Crystals that contain nickel: elastic constant C12, Fermi velocity and Debye temperature

7 crystals that contain nickel with their elastic constant C12, Fermi velocity and Debye temperature, calculated with PBEsol in VASP.

```
crystal                C12 (GPa)  mean Fermi velocity (×10⁵ m/s)  elastic Debye temperature (K)
ZnNi3 (Cu3Au type)           172                            2.43                            427
NiAgRu2 (P4/mmm)             217                            3.19                            387
InNi2Cu (P4/mmm)             121                            4.36                            386
Li2InNi (F-43m)               55                            6.85                            319
Hf2NiRu (P4/mmm)             122                            4.10                            300
NiGe2 (fluorite)             102                            8.01                            292
InNiBi (half-Heusler)         56                            7.68                            206
```

NiAgRu2 has the highest elastic constant C12 (217 GPa), and Li2InNi has the lowest elastic constant C12 (55 GPa). Crystals with a higher elastic constant C12 mostly have a lower Fermi velocity. An exception is NiGe2: its elastic constant C12 is higher than that of Li2InNi (102 GPa against 55 GPa), yet its Fermi velocity is higher (8.01 ×10⁵ m/s against 6.85 ×10⁵ m/s).